Refractive index at 193 nm and minimum direct gap for a set of crystals of four elements

We report here the refractive index at 193 nm and minimum direct gap of 14 crystals of four elements, each calculated with PBEsol in GPAW.

```
crystal    structure  refractive index at 193 nm  minimum direct gap (eV)
Mg4ZnCdO6      P-3m1                        2.03                     2.21
BaSrAs2O6         Cm                        2.40                     1.62
LaTaSn2O6      Fm-3m                        1.23                     1.17
CaNbVO6           Cm                        1.86                     2.59
BaSrBi2O6         Cm                        1.96                     0.98
ZnCu2GeS4        I-4                        2.44                     0.60
Ga2TeSeS          Cc                        1.80                     1.85
Ba2BiSbO6        R-3                        2.23                     2.75
Mg4ZnHgO6      P-3m1                        2.08                     1.22
Lu2NbVO8          C2                        2.31                     2.59
BaSrSb2O6         Cm                        2.26                     1.70
ZrSnPb2O6     P4/mmm                        2.04                     2.35
TaNbIn2O8         P2                        1.85                     3.54
Ge4Te2SeS         Cm                        1.13                     0.43
```

Of all entries, ZnCu2GeS4 has the highest refractive index at 193 nm (2.44) and Ge4Te2SeS the lowest (1.13). No clear relation between refractive index at 193 nm and minimum direct gap is apparent in this table. Down the group, the refractive index at 193 nm decreases monotonically (BaSrAs2O6 2.40, BaSrSb2O6 2.26, BaSrBi2O6 1.96).